The table lists Debye temperature, formation energy, longitudinal speed of sound and bulk modulus for 12 crystals that contain hafnium. All values were calculated with PET-OMat-S in UPET.

| crystal | elastic Debye temperature (K) | formation energy (eV/atom) | longitudinal speed of sound (km/s) | bulk modulus (GPa) |
|---|---|---|---|---|
| HfCuSn (P6_3/mmc) | 277 | -0.2367 | 4.1 | 110 |
| HfTi5Ga4 (P4/m) | 397 | -0.4093 | 5.4 | 116 |
| HfMn3Fe3SiGe5 (P2) | 441 | -0.2916 | 5.5 | 136 |
| HfZnGa2N4 (I-42m) | 432 | -0.6966 | 5.8 | 152 |
| Hf4TiB5 (Immm) | 364 | -0.3858 | 5.1 | 167 |
| HfFeCo3Ni3 (P4mm) | 405 | -0.1907 | 5.2 | 173 |
| HfWSi (Ima2) | 329 | -0.4009 | 4.8 | 188 |
| HfCrN2 (Pmm2) | 585 | -0.9122 | 6.4 | 230 |
| ZrHf3Al4N8 (P-3m1) | 657 | -1.2081 | 7.3 | 234 |
| HfTa4NbC4 (C2/m) | 443 | -0.7075 | 5.6 | 238 |
| Hf2NbCN2 (I4mm) | 522 | -1.3117 | 6.3 | 257 |
| HfNbN2 (P4/mmm) | 471 | -1.3726 | 6.2 | 271 |

- HfFeCo3Ni3 has the highest formation energy in the table, -0.1907 eV/atom. The lowest formation energy belongs to HfNbN2, with -1.3726 eV/atom.
- A higher longitudinal speed of sound mostly goes with a lower formation energy.
- HfMn3Fe3SiGe5 does not follow this. Its longitudinal speed of sound is higher than that of HfWSi, 5.5 km/s against 4.8 km/s. Yet its formation energy is higher: -0.2916 eV/atom against -0.4009 eV/atom.
- HfCrN2 and HfNbN2 likewise do not follow the tendency. For HfCrN2, the longitudinal speed of sound is 6.4 km/s. For HfNbN2, it is 6.2 km/s. The formation energy is -0.9122 eV/atom for HfCrN2 and -1.3726 eV/atom for HfNbN2. So HfCrN2 has the higher longitudinal speed of sound, but its formation energy is higher.

Limitation: the calculations do not establish that each crystal can be made. Some are purely hypothetical.